### Calculated lattice parameter b, formation energy and lattice parameter a of crystals of space group Pna2_1

The following table holds the lattice parameter b, formation energy and lattice parameter a of 6 crystals of space group Pna2_1. The values come from calculations in SIESTA 5.4.2 with vdW-DF-cx.

```
crystal  b (Å)  formation energy (eV/atom)   a (Å)
MgGeAs2   8.48                     -0.2428  7.1093
MgGeP2    8.19                     -0.2748  6.8154
MgSiAs2   8.40                     -0.2940  6.8936
MgSiP2    8.12                     -0.4067  6.5969
MgGeN2    6.70                     -0.8008  5.5514
MgSiN2    6.55                     -1.4570  5.2971
```

Of all entries, MgGeAs2 has the largest lattice parameter b (8.48 Å) and MgSiN2 the smallest lattice parameter b (6.55 Å). The order by lattice parameter b and the order by lattice parameter a coincide for every crystal in the table.